Computed surface energy and mean nearest-neighbour distance of films that contain iron

We calculated the surface energy and mean nearest-neighbour distance of 12 films that contain iron. The method was MACE-MPA-0, and the program was MACE. The results fill the table below.

| crystal | crystal structure | film | surface energy (J/m²) | mean nearest-neighbour distance (Å) |
|---|---|---|---|---|
| HfFe2W(110) | P4/mmm | 8.5 Å | 2.15 | 2.526 |
| FeNi4(100) | C2/m | 10.8 Å | 2.65 | 2.442 |
| BaFeCoAs2(100) | I-4m2 | 3.9 Å | 0.96 | 2.542 |
| Al2Fe(100) | I4/mmm | 4.5 Å | 2.03 | 2.530 |
| FeTe2(010) | Pnnm | 12.3 Å | 0.54 | 2.491 |
| MnFeB2(100) | Pmn2_1 | 7.4 Å | 2.79 | 1.917 |
| FeCoNi(100) | I4mm | 4.9 Å | 2.42 | 2.402 |
| RbFe2As2(101) | I4/mmm | 10.7 Å | 0.73 | 2.542 |
| Fe3Co2Ni(010) | Cmmm | 11.7 Å | 2.35 | 2.442 |
| Fe2As(100) | P4/nmm | 5.5 Å | 1.37 | 2.451 |
| TaFeP(010) | Pnma | 3.5 Å | 2.36 | 2.365 |
| FeB(001) | Pnma | 7.9 Å | 2.82 | 1.921 |

In most cases, the crystal with the higher surface energy has the smaller mean nearest-neighbour distance. The tendency does not hold for HfFe2W(110) and Fe2As(100). With 2.15 J/m² against 1.37 J/m², HfFe2W(110) has the higher surface energy, but with 2.526 Å against 2.451 Å, its mean nearest-neighbour distance is larger. Likewise, compare FeNi4(100) with TaFeP(010). The surface energy is 2.65 J/m² for FeNi4(100) and 2.36 J/m² for TaFeP(010). The mean nearest-neighbour distance is 2.442 Å for FeNi4(100) and 2.365 Å for TaFeP(010). Here the crystal with the higher surface energy has the mean nearest-neighbour distance that is larger.